I ran 10 crystals of space group R3 through UPET at the PET-OMAD-S level. The table gives their formation energy and Young's modulus. The mean atomic mass only depends on the formula. It isn't one of the calculated values.

<table>
<tr><th>crystal</th><th>formation energy (eV/atom)</th><th>Young's modulus (GPa)</th><th>mean atomic mass (u)</th></tr>
<tr><td>Si13C</td><td>0.043</td><td>149.3</td><td>27</td></tr>
<tr><td>InAgAu4</td><td>-0.096</td><td>62.6</td><td>168</td></tr>
<tr><td>ZrSi5C6</td><td>-0.138</td><td>295.3</td><td>25</td></tr>
<tr><td>Ga7Sb3P4</td><td>-0.249</td><td>93.5</td><td>70</td></tr>
<tr><td>Ru4Si3Pb</td><td>-0.265</td><td>199.7</td><td>87</td></tr>
<tr><td>Pd4TeSe7</td><td>-0.294</td><td>57.1</td><td>92</td></tr>
<tr><td>Pd4SeS7</td><td>-0.302</td><td>46.6</td><td>61</td></tr>
<tr><td>Mg2TiGeSe6</td><td>-0.802</td><td>56.8</td><td>64</td></tr>
<tr><td>Mg2HfGeSe6</td><td>-0.856</td><td>60.6</td><td>77</td></tr>
<tr><td>Zr3TeSe3S2</td><td>-1.349</td><td>48.5</td><td>78</td></tr>
</table>

For Young's modulus, ZrSi5C6 is at the top with 295.3 GPa. Pd4SeS7 is at the bottom with 46.6 GPa. If you sort by Young's modulus, the formation energy mostly rises along with it. A higher Young's modulus tends to mean a higher formation energy. The trend breaks for Ru4Si3Pb and InAgAu4. Their Young's moduli are 199.7 GPa and 62.6 GPa, their formation energies -0.265 eV/atom and -0.096 eV/atom. So Ru4Si3Pb has the higher Young's modulus but a lower formation energy. The mean Young's modulus is 214.8 GPa for the 3 crystals that contain silicon. For all others it is 60.8 GPa.